For 10 crystals of space group P3m1, we calculated band gap, effective electron mass, effective hole mass and volume per atom with WC, using GPAW. The results are given in the following table.

```
crystal	band gap (eV)	electron mass (mₑ)	hole mass (mₑ)	volume per atom (Å³)
LuScO3	3.578	1.00	0.85	11.719
LaScO3	3.530	1.02	2.00	13.573
GaBN2	2.986	0.36	0.68	8.833
Zn3CdSe2S2	0.697	0.11	0.32	22.026
LiSbS2	0.449	0.85	0.12	24.665
Ga3As2P	0.661	0.05	0.10	22.188
Al3AsP2	1.218	0.32	0.31	21.273
Mg3AsP	1.044	0.33	0.23	20.182
YScO3	3.641	0.96	0.88	12.036
MgCd2Te3	1.040	0.09	0.22	33.734
```

At the upper end of the volume per atom column stands MgCd2Te3 with 33.734 Å³. At the lower end stands GaBN2 with 8.833 Å³. When the crystals are compared pairwise, the one with the larger band gap mostly has the smaller volume per atom. Against this trend, YScO3 has a larger band gap than GaBN2 (3.641 eV versus 2.986 eV), and still the volume per atom of YScO3 is larger: 12.036 Å³ against 8.833 Å³.

With WC, calculated band gaps tend to be smaller than the measured values.